Calculated values of volume per atom and density of states near the Fermi level follow for 10 crystals that contain cobalt. Method: LDA. Program: VASP.

```
crystal              volume per atom (Å³)  DOS within 0.2 eV of the Fermi level (states/eV per atom)
Al3Co (P6_3/mmc)                    13.45                                                       0.20
Al5Co2 (C2/m)                       13.19                                                       0.41
NbAl6Co (C2/m)                      14.34                                                       0.44
CoPdPtSi3 (P4mm)                    12.62                                                       0.50
ZrCo2Si2 (I4/mmm)                   12.91                                                       0.51
TaCoNiSi (P4mm)                     12.06                                                       0.67
Ti3Co3Si2Ge (P-62m)                 12.54                                                       0.74
TiNbCo6 (P4/mmm)                    10.94                                                       1.08
Co2B (I4/mcm)                        8.13                                                       1.11
NbCo2 (cubic Laves)                 11.91                                                       1.50
```

The volume per atom ranges from 8.13 Å³ for Co2B to 14.34 Å³ for NbAl6Co. On the whole, the volume per atom is smaller where the density of states near the Fermi level is higher. One exception: NbAl6Co has a higher density of states near the Fermi level than Al3Co, 0.44 states/eV per atom against 0.20 states/eV per atom, but a larger volume per atom, 14.34 Å³ against 13.45 Å³. Not all of these crystals need be possible to make. Some of them exist only on paper, and calculations like these cannot tell which.